Table of distance to the site's neighbours, change in volume per atom and maximum gap near the Fermi level, point defects in crystals that contain sulfur

The table lists 14 point defects in crystals that contain sulfur with their distance to the site's neighbours, change in volume per atom and maximum gap near the Fermi level, calculated with rev-vdW-DF2 in VASP.

<table>
<tr><th>crystal</th><th>crystal structure</th><th>defect</th><th>mean distance to neighbours (Å)</th><th>change in volume (%)</th><th>max. gap near the Fermi level (eV)</th></tr>
<tr><td>Sb2S3</td><td>Pnma</td><td>I-doped, cell of 40 atoms</td><td>3.0369</td><td>2.243</td><td>1.0</td></tr>
<tr><td>ZrHfS4</td><td>P-3m1</td><td>I-doped, cell of 24 atoms</td><td>2.9527</td><td>3.289</td><td>0.8</td></tr>
<tr><td>GeS</td><td>Pnma</td><td>25% Br, +1.2% biaxial strain in the (100) plane</td><td>2.8612</td><td>3.235</td><td>0.3</td></tr>
<tr><td>MnPS3</td><td>C2/m</td><td>Ge-doped, cell of 30 atoms</td><td>2.7083</td><td>2.031</td><td>0.8</td></tr>
<tr><td>WMoSe3S</td><td>P3m1</td><td>Br-doped, cell of 24 atoms</td><td>2.6447</td><td>0.751</td><td>0.7</td></tr>
<tr><td>HgPbS2</td><td>R3m</td><td>7.14% As</td><td>2.6394</td><td>0.382</td><td>0.6</td></tr>
<tr><td>WMoTeS3</td><td>P3m1</td><td>Se-doped, cell of 24 atoms</td><td>2.5549</td><td>1.095</td><td>0.5</td></tr>
<tr><td>WMoTe3S</td><td>P3m1</td><td>Se-doped, cell of 24 atoms</td><td>2.5414</td><td>-0.974</td><td>0.4</td></tr>
<tr><td>MoS2</td><td>P6_3/mmc</td><td>6.25% Cl</td><td>2.5203</td><td>-0.056</td><td>0.6</td></tr>
<tr><td>SnSeS</td><td>P3m1</td><td>Al-doped, cell of 24 atoms</td><td>2.5009</td><td>-4.338</td><td>0.2</td></tr>
<tr><td>WSeS</td><td>P-6m2</td><td>P-doped, cell of 24 atoms</td><td>2.4382</td><td>-0.819</td><td>0.7</td></tr>
<tr><td>Mo2SeS3</td><td>P3m1</td><td>P-doped, cell of 24 atoms</td><td>2.4155</td><td>-1.478</td><td>0.4</td></tr>
<tr><td>ZnPbS2</td><td>P6_3mc</td><td>Ag-doped, cell of 32 atoms</td><td>2.4141</td><td>-0.663</td><td>0.9</td></tr>
<tr><td>HgS</td><td>P3_221</td><td>Au-doped, cell of 24 atoms</td><td>2.3701</td><td>-3.088</td><td>0.7</td></tr>
</table>

As a rule, the change in volume per atom rises with the distance to the site's neighbours in this table. Against the tendency, the change in volume per atom of Al-doped SnSeS is smaller than that of Ag-doped ZnPbS2 (-4.338 % against -0.663 %), although Al-doped SnSeS has the larger distance to the site's neighbours (2.5009 Å against 2.4141 Å). Of all entries, the change in volume per atom is largest for I-doped ZrHfS4, at 3.289 %, and smallest for Al-doped SnSeS, at -4.338 %.